## Computed ionisation energy, electron affinity and band gap across films with (11-20) faces

Using GPAW 26.7.0 with HSE06@PBE, we computed the ionisation energy, electron affinity and band gap for a set of 16 films with (11-20) faces, listed in the table that follows. We took structures that had already been relaxed with PBEsol.

| crystal | crystal structure | film | ionisation energy (eV) | electron affinity (eV) | band gap (eV) |
|---|---|---|---|---|---|
| NaTlF2(11-20) | R-3m | 7.0 Å | 6.1 | 2.0 | 4.12 |
| LaAgO2(11-20) | R-3m | 7.6 Å | 5.3 | 1.4 | 3.86 |
| ZnS(11-20) | P6_3mc | 9.5 Å | 6.9 | 3.2 | 3.78 |
| BN(11-20) | wurtzite | 3.8 Å | 7.1 | 3.5 | 3.56 |
| MgCdSeS(11-20) | R3m | 4.2 Å | 6.9 | 3.3 | 3.54 |
| ZnCdSe2(11-20) | R3m | 4.1 Å | 6.4 | 3.4 | 3.00 |
| InAgGe2O6(11-20) | R-3 | 7.8 Å | 7.7 | 5.2 | 2.52 |
| AlInP2(11-20) | R3m | 8.0 Å | 5.9 | 3.8 | 2.11 |
| BaSrPI(11-20) | R3m | 4.6 Å | 3.7 | 1.7 | 1.98 |
| Al2SbAs(11-20) | P3m1 | 10.4 Å | 5.3 | 3.7 | 1.57 |
| GaInN2(11-20) | R3m | 10.1 Å | 6.0 | 4.5 | 1.51 |
| MgPbSeS(11-20) | R3m | 6.0 Å | 4.9 | 3.4 | 1.50 |
| InAlSb2(11-20) | R3m | 11.2 Å | 5.0 | 3.9 | 1.04 |
| B2SbAs(11-20) | R3m | 8.9 Å | 5.1 | 4.2 | 0.95 |
| Pb3TeSeS(11-20) | P3m1 | 6.5 Å | 4.8 | 3.9 | 0.90 |
| GeTe(11-20) | R3m | 16.6 Å | 4.8 | 3.9 | 0.89 |

- There is a general tendency for a larger band gap to come with a smaller electron affinity, with some exceptions.
- Compare BN(11-20) with BaSrPI(11-20): the band gap is larger for BN(11-20) (3.56 eV against 1.98 eV), while the electron affinity is larger (3.5 eV against 1.7 eV).
- The electron affinity spans from 1.4 eV for LaAgO2(11-20) up to 5.2 eV for InAgGe2O6(11-20).